Maximum zone-centre phonon frequency without LO shift, static permittivity, minimum direct gap and refractive index of crystals that contain boron

Here we compare 13 crystals that contain boron. For each, the table gives the maximum zone-centre phonon frequency without LO shift, static permittivity, minimum direct gap and refractive index. These were calculated with PBEsol, using VASP 6.6.1.

```
crystal       structure  max. phonon at Γ, no LO shift (cm⁻¹)  static relative permittivity  minimum direct gap (eV)  long-wavelength refractive index
KBe2BO3F2           R32                                1298.0                           5.7                    6.175                             1.490
RbBe2BO3F2          R32                                1290.7                           5.2                    6.083                             1.500
BaAl2B2O7           R32                                1275.8                           6.0                    4.763                             1.593
NaBH4          P4_2/nmc                                2409.9                           6.6                    6.051                             1.632
B2O3             P3_121                                1452.0                           5.6                    6.588                             1.701
B2O3             Cmc2_1                                1245.6                           6.2                    8.677                             1.741
VBO4                I-4                                1081.9                           7.3                    2.958                             1.884
BN          zinc blende                                1047.3                           6.9                    8.792                             2.152
AlGaB2N4             Cm                                1016.2                          10.5                    3.904                             2.270
NbBO4          I4_1/amd                                 976.3                          16.8                    2.794                             2.433
ScGaB2N4             Cm                                 972.4                          17.5                    2.053                             2.592
ScBS3              R-3c                                 826.2                          18.3                    1.797                             2.809
CuBS2             I-42d                                 658.1                           9.7                    1.634                             2.925
```

- Look at the refractive index and the maximum zone-centre phonon frequency without LO shift side by side. Where the refractive index is higher, the maximum zone-centre phonon frequency without LO shift is mostly lower.
- Compare NaBH4 with KBe2BO3F2. The refractive index of NaBH4 is higher, 1.632 against 1.490. But the maximum zone-centre phonon frequency without LO shift of NaBH4 is higher, 2409.9 cm⁻¹ against 1298.0 cm⁻¹.
- Likewise, compare B2O3 (P3_121) with RbBe2BO3F2. The refractive index of B2O3 (P3_121) is 1.701, and that of RbBe2BO3F2 is 1.500. The higher refractive index belongs to B2O3 (P3_121). The maximum zone-centre phonon frequency without LO shift of B2O3 (P3_121) is nevertheless higher, with 1452.0 cm⁻¹ against 1290.7 cm⁻¹.
- Consider the 7 crystals that contain oxygen. Their refractive index averages 1.763. For all other crystals, the average is 2.397.